### Shear modulus and longitudinal speed of sound for a set of crystals of space group Amm2 that contain oxygen

The following values of shear modulus and longitudinal speed of sound were calculated for 20 crystals of space group Amm2 that contain oxygen with PET-OMat-S, using UPET. The mean atomic mass in the table is taken from the chemical formula, not from the calculations.

```
crystal,shear modulus (GPa),longitudinal speed of sound (km/s),mean atomic mass (u)
MgCuO2,54.05,6.61,30.0
MgCo3O4,27.60,5.94,33.1
TaVFe2O8,44.32,5.26,39.3
ZrFe2WO8,31.24,4.44,42.9
CaZn2CdO4,20.77,5.10,43.4
ZrCo2WO8,25.03,3.95,43.4
Sr2VSbO6,32.24,4.99,44.4
Zn2CdNiO4,20.06,4.89,45.7
Zn2CdCuO4,18.99,4.78,46.3
MgZnCd2O4,31.37,5.20,47.3
WGeO5,77.13,6.63,48.1
IrMoO5,80.05,6.61,52.6
KHf2FeO6,53.72,5.62,54.8
MgSn3O4,25.40,4.15,55.6
ZrHf2MoO8,92.29,5.95,56.0
Hf3NbO8,64.76,5.22,63.0
TaWO5,74.28,6.35,63.5
YVPb2O6,19.66,3.51,65.0
KHf2BiO6,70.36,5.33,70.1
Hf3WO8,101.45,5.44,70.6
```

Where the shear modulus is higher, the longitudinal speed of sound is usually higher as well. The tendency does not hold for Hf3WO8 and MgCuO2. The shear modulus of Hf3WO8 is higher, 101.45 GPa against 54.05 GPa, but its longitudinal speed of sound, 5.44 km/s, is lower than that of MgCuO2, 6.61 km/s. Hf3NbO8 and MgCo3O4 form a further exception: Hf3NbO8 has the higher shear modulus (64.76 GPa against 27.60 GPa), yet its longitudinal speed of sound is lower than that of MgCo3O4 (5.22 km/s against 5.94 km/s). The 3 crystals that contain vanadium have a mean longitudinal speed of sound of 4.59 km/s, the others one of 5.42 km/s. The highest longitudinal speed of sound in the table belongs to WGeO5, at 6.63 km/s. The lowest longitudinal speed of sound belongs to YVPb2O6, at 3.51 km/s.